This entry collects mean nearest-neighbour distance and density for 16 crystals of space group Amm2. The values come from rVV10 calculations carried out in the unnamed plane-wave code.

\begin{tabular}{lrr}
\hline
crystal & mean nearest-neighbour distance (Å) & density (g/cm³) \\
\hline
B2PN & 1.588 & 2.2 \\
AlB2N3 & 1.500 & 2.4 \\
Al2BN3 & 1.583 & 2.5 \\
B3SbP4 & 1.979 & 3.0 \\
GaBPN & 1.806 & 3.2 \\
AlBAs2 & 2.101 & 3.4 \\
InB3N4 & 1.547 & 3.6 \\
InB2PN2 & 1.621 & 3.8 \\
InB2N3 & 1.540 & 4.2 \\
WMoS6 & 2.252 & 4.3 \\
ScZr2NbF6 & 2.200 & 4.6 \\
Ru2Br3Cl3 & 2.452 & 4.6 \\
Ge2SeS & 2.478 & 4.6 \\
WMoO6 & 1.818 & 6.1 \\
Sr2ZrHfO6 & 2.196 & 6.2 \\
PbSnS2 & 2.688 & 6.2 \\
\hline
\end{tabular}

The density and the mean nearest-neighbour distance tend to go up and down together across the table. B3SbP4 and InB2N3 run against this trend. The mean nearest-neighbour distance of B3SbP4 is larger (1.979 Å versus 1.540 Å), while its density is lower (3.0 g/cm³ versus 4.2 g/cm³). Another exception is WMoS6, whose mean nearest-neighbour distance of 2.252 Å is larger than the 1.818 Å of WMoO6, while its density of 4.3 g/cm³ is nonetheless lower than that of WMoO6, which is 6.1 g/cm³. A similar mean nearest-neighbour distance does not guarantee a similar density: GaBPN and WMoO6 have a mean nearest-neighbour distance of 1.806 Å and 1.818 Å, but a density of 3.2 g/cm³ and 6.1 g/cm³. PbSnS2 has the largest mean nearest-neighbour distance in the table, at 2.688 Å, while AlB2N3 has the smallest, at 1.500 Å. Some of the crystals here exist only on paper, and calculations of this sort cannot show which of them can be made.